This table holds calculated gap between filled and empty levels and maximum atomic spin moment for 10 point defects in crystals that contain germanium. The calculations used PBE and were run in ABINIT.

```
crystal	crystal structure	defect	gap between filled and empty levels (eV)	max. spin moment of an atom (μB)
Si5GeN8	I-4	B-doped, cell of 28 atoms	0.0	0.1
ZnGeO3	R-3	Ge vacancy, cell of 39 atoms	0.0	0.4
SiGeSnN4	Pm	Sn vacancy (site 1 of 2), cell of 27 atoms	0.0	0.4
Si4GeSnN8	Pm	N-on-Si antisite (site 4 of 4), cell of 28 atoms	0.4	0.4
Ge2SiN4	P2_1/m	C-doped, cell of 28 atoms	0.5	0.5
Si3GeSn2N8	Pm	12.5% C	0.3	0.6
SiGe5N8	I-4	Ge vacancy (site 1 of 2), cell of 27 atoms	0.0	0.6
Al2Ga2GeO8	C2/m	N-doped, cell of 26 atoms	1.2	0.7
Ge2SnN4	Pm	Ge vacancy (site 4 of 4), cell of 27 atoms	0.0	0.7
Si2GeN4	Pm	Si vacancy (site 1 of 4), cell of 27 atoms	0.0	0.8
```

In this table, the gap between filled and empty levels and the maximum atomic spin moment show no clear relation. The maximum atomic spin moment is largest for the Si vacancy in Si2GeN4 (0.8 μB) and smallest for B-doped Si5GeN8 (0.1 μB).